## Calculated density and volume per atom of crystals of four elements

Here we collect calculated values of the density and volume per atom for 12 crystals of four elements. Every value comes from r2SCAN+rVV10 calculations run in VASP 6.6.1.

\begin{tabular}{lrrr}
\hline
crystal & structure & density (g/cm³) & volume per atom (Å³) \\
\hline
RbKW2O6 & Fm-3m & 7.971 & 12.3 \\
VWMo2Te8 & Pmm2 & 7.801 & 25.7 \\
RbNaTa2O6 & Amm2 & 7.438 & 12.6 \\
Mo4Te4Se3S & Cm & 7.004 & 23.0 \\
Mo4Te5SeS2 & Cm & 6.953 & 23.2 \\
ReWMoO9 & P3m1 & 6.235 & 13.5 \\
Ga2In3Sb4As & R3m & 5.614 & 30.9 \\
Si4Ge2PbC3 & R3m & 5.493 & 15.1 \\
VMoSe2S2 & P-6m2 & 5.304 & 19.3 \\
AlGaIn2As4 & P-42m & 5.142 & 25.3 \\
TaMoSn2S8 & Pmm2 & 5.021 & 21.2 \\
Zr2HfSnS8 & P2/m & 4.449 & 22.9 \\
\hline
\end{tabular}

The density ranges from 4.449 g/cm³ for Zr2HfSnS8 up to 7.971 g/cm³ for RbKW2O6. Knowing the density of a crystal here tells us little about its volume per atom.

In g/cm³, the density is 1.6605 times the mean atomic mass in u divided by the volume per atom in Å³. The 3 crystals that contain tungsten have a mean density of 7.336 g/cm³, the others a mean of 5.824 g/cm³.